### Crystals that contain copper: density of states near the Fermi level and mean nearest-neighbour distance

Calculations with PBEsol in VASP 6.6.1 gave the density of states near the Fermi level and mean nearest-neighbour distance of the 7 crystals that contain copper listed here. The mean atomic mass was not a calculated result. It followed directly from the chemical formula.

```
crystal            structure  mean atomic mass (u)  DOS within 0.2 eV of the Fermi level (states/eV per atom)  mean nearest-neighbour distance (Å)
KCuF3       cubic perovskite                 31.93                                                      0.337                                 2.17
Co2Cu3                  Immm                 61.70                                                      0.744                                 2.44
Al3Cu2Ir                Cmmm                 66.71                                                      0.249                                 2.55
CoCuAg                  P3m1                 76.78                                                      0.864                                 2.53
Ti2CuIr               P4/mmm                 87.88                                                      0.910                                 2.64
Ni2CuAuSn4              P2/m                106.59                                                      0.435                                 2.57
In4CuAu               P4/mmm                119.97                                                      0.335                                 2.74
```

A larger mean nearest-neighbour distance mostly went together with a higher mean atomic mass. An exception was Al3Cu2Ir: its mean nearest-neighbour distance of 2.55 Å was larger than the 2.53 Å of CoCuAg, yet its mean atomic mass, 66.71 u, was lower than that of CoCuAg, 76.78 u. No crystal in the table exceeded In4CuAu in mean nearest-neighbour distance, which came to 2.74 Å, and none fell below KCuF3, at 2.17 Å.